## Calculated band gaps for crystals that contain arsenic

The workflow computed band gaps for 15 crystals that contain arsenic. It used HSE06+D3(BJ) as the method and VASP as the program. The results are collected in the following table. PBEsol was used for an earlier relaxation of the crystal structures. The column for mean atomic mass does not come from the calculations. It is derived from the formula of each crystal.

| crystal | structure | mean atomic mass (u) | band gap (eV) |
|---|---|---|---|
| InAs | wurtzite | 94.87 | 0.5 |
| Al2In3SbAs4 | Cm | 81.99 | 1.2 |
| Al2In2SbAs3 | Pmm2 | 78.77 | 1.3 |
| Al2GaIn3As3P3 | Cm | 65.49 | 1.8 |
| Ga2AsP | P-4m2 | 61.34 | 1.9 |
| AlB2Sb2As | P3m1 | 61.17 | 1.2 |
| Al2GaAs3 | Cc | 58.08 | 2.1 |
| Ca6Sb2AsN | Fm-3m | 57.29 | 1.2 |
| AlAs | wurtzite | 50.95 | 2.4 |
| Na3AsSe2S2 | P2_1 | 45.74 | 1.8 |
| Mg3As2 | Pn-3m | 44.55 | 1.4 |
| BAs | zinc blende | 42.87 | 1.9 |
| Al2B2SbAsP2 | Cm | 41.78 | 0.0 |
| B4As3N | P-43m | 35.25 | 0.9 |
| B2AsN | P-4m2 | 27.64 | 0.6 |

No clear tendency links the band gap to the mean atomic mass in these data.